For 8 crystals that contain platinum, the table reports the degree of spin polarisation near the Fermi level, Fermi velocity and mean nearest-neighbour distance. These are calculated values: SIESTA 5.4.2 was used with vdW-DF-C09 throughout.

| crystal | structure | degree of spin polarisation (%) | mean Fermi velocity (×10⁵ m/s) | mean nearest-neighbour distance (Å) |
|---|---|---|---|---|
| FePt | R-3m | 52.18 | 4.288 | 2.67 |
| ZnNiPt2 | P4/mmm | 0.56 | 3.321 | 2.63 |
| CoPt | P4/mmm | 62.38 | 3.889 | 2.63 |
| NiPt | WC type | 75.21 | 2.412 | 2.61 |
| NiPt | R-3m | 62.22 | 3.184 | 2.61 |
| CoPt | CsCl type | 80.81 | 2.253 | 2.58 |
| Ni2Pt | Immm | 68.38 | 2.651 | 2.54 |
| FeCoNiPt | Pmm2 | 59.71 | 2.765 | 2.49 |

The highest degree of spin polarisation near the Fermi level in the table belongs to CoPt (CsCl type), at 80.81 %. The lowest belongs to ZnNiPt2, at 0.56 %. As a general tendency, the degree of spin polarisation near the Fermi level is lower where the Fermi velocity is higher. CoPt (P4/mmm) and FeCoNiPt go against this tendency. The Fermi velocity of CoPt (P4/mmm) (3.889 ×10⁵ m/s) is higher than that of FeCoNiPt (2.765 ×10⁵ m/s), yet its degree of spin polarisation near the Fermi level (62.38 %) is higher than the degree of spin polarisation near the Fermi level of FeCoNiPt (59.71 %).